Here we look at 10 crystals of space group I4/mmm. Their volume per atom and density were calculated in VASP with revPBE, and the table below shows the results. Keep in mind that the mean atomic mass needs no calculation at all: the formula alone determines it.

| crystal | mean atomic mass (u) | volume per atom (Å³) | density (g/cm³) |
|---|---|---|---|
| Sn | 118.7 | 28.65 | 6.880 |
| In | 114.8 | 28.42 | 6.709 |
| Rb3Ba | 98.4 | 90.34 | 1.809 |
| WSi2 | 80.0 | 13.78 | 9.641 |
| Ga | 69.7 | 19.50 | 5.937 |
| BaNi2P2 | 63.3 | 19.14 | 5.495 |
| BaO2 | 56.4 | 17.98 | 5.213 |
| MoSi2 | 50.7 | 13.70 | 6.146 |
| TiAl3 | 32.2 | 16.17 | 3.307 |
| H | 1.0 | 15.73 | 0.106 |

The volume per atom ranges from 13.70 Å³ for MoSi2 up to 90.34 Å³ for Rb3Ba. On the whole, the volume per atom rises along with the mean atomic mass: where the mean atomic mass is higher, the volume per atom is usually larger too. You can see an exception in WSi2 and BaO2: WSi2 has the higher mean atomic mass of the two, 80.0 u compared with 56.4 u, and still its volume per atom (13.78 Å³) is smaller than that of BaO2 (17.98 Å³). You will find one more exception when you look at MoSi2 and H: the mean atomic mass of MoSi2 is higher, 50.7 u against 1.0 u, while its volume per atom is still smaller, 13.70 Å³ compared with 15.73 Å³. Averaged over the 3 crystals that contain barium, the volume per atom comes to 42.49 Å³, compared with 19.42 Å³ for the rest of the table.